The transverse speed of sound, electronic permittivity, bulk modulus and shear modulus of crystals of three elements

The table lists the transverse speed of sound, electronic permittivity, bulk modulus and shear modulus of 14 crystals of three elements. The values were calculated with LDA in Quantum ESPRESSO 7.5.

| crystal | structure | transverse speed of sound (km/s) | electronic relative permittivity | bulk modulus (GPa) | shear modulus (GPa) |
|---|---|---|---|---|---|
| MgBe2P2 | P-3m1 | 4.99 | 9.78 | 97.5 | 63 |
| SiSn3C4 | P-43m | 4.08 | 8.93 | 162.8 | 107 |
| Ba3PbSe4 | Pm-3m | 2.00 | 8.08 | 46.6 | 24 |
| Be2TeSe | I-42d | 3.16 | 6.98 | 73.2 | 49 |
| LiBS2 | P3m1 | 3.12 | 6.39 | 68.2 | 23 |
| Sr4TeS3 | Pm-3m | 2.76 | 5.41 | 51.4 | 32 |
| Al5GaN6 | P31m | 5.62 | 4.67 | 210.2 | 122 |
| Li4HI3 | Pm-3m | 2.15 | 4.45 | 25.6 | 18 |
| Li4H3I | Pm-3m | 3.08 | 4.31 | 28.5 | 21 |
| Li4I3Br | Pm-3m | 2.01 | 4.28 | 27.2 | 18 |
| Li4IBr3 | Pm-3m | 2.23 | 3.88 | 30.9 | 20 |
| Cs3KCl4 | Im-3m | 1.89 | 3.08 | 25.5 | 14 |
| CsK3Cl4 | Im-3m | 2.23 | 2.92 | 27.6 | 15 |
| Ba3CdF8 | Pm-3m | 2.19 | 2.58 | 81.8 | 26 |

Most crystals with a higher shear modulus also show a higher electronic permittivity. Ba3CdF8 and Li4HI3 are an exception. Ba3CdF8 has the higher shear modulus (26 GPa against 18 GPa). Yet its electronic permittivity is lower, at 2.58 against 4.45. The lowest electronic permittivity is found for Ba3CdF8, with 2.58. The highest is found for MgBe2P2, with 9.78.